Below are the calculated mean nearest-neighbour distance, density of states near the Fermi level and work function of 9 films with (010) faces. All values were obtained with PBE in VASP 6.6.1.

| crystal | crystal structure | film | mean nearest-neighbour distance (Å) | DOS within 0.2 eV of the Fermi level (states/eV per atom) | work function (eV) |
|---|---|---|---|---|---|
| Co2Si(010) | Pnma | 5.6 Å | 2.31 | 1.02 | 4.836 |
| NbWO4(010) | Cmmm | 7.1 Å | 1.96 | 0.48 | 5.273 |
| ZrSi(010) | Pnma | 7.6 Å | 2.56 | 0.48 | 3.535 |
| FeCo(010) | Cmme | 8.1 Å | 2.41 | 1.10 | 4.825 |
| TiAl2(010) | – | 12 Å, Al at the surface | 2.73 | 0.49 | 4.246 |
| NbMo(010) | – | 9 Å, Mo at the surface | 2.73 | 0.96 | 4.457 |
| ZrHfCo4Si4(010) | C2/m | 5.6 Å | 2.33 | 1.02 | 4.511 |
| LaSi(010) | Pnma | 8.0 Å | 2.77 | 0.76 | 2.860 |
| CoRh3Si4(010) | – | 9 Å, Co at the surface | 2.33 | 0.44 | 4.655 |

Sorting by the work function does not bring the density of states near the Fermi level into any recognizable order. FeCo(010) shows the highest density of states near the Fermi level, 1.10 states/eV per atom, while CoRh3Si4(010) shows the lowest density of states near the Fermi level, 0.44 states/eV per atom. The mean density of states near the Fermi level is 0.90 states/eV per atom among the 4 crystals that contain cobalt and 0.63 states/eV per atom among the others.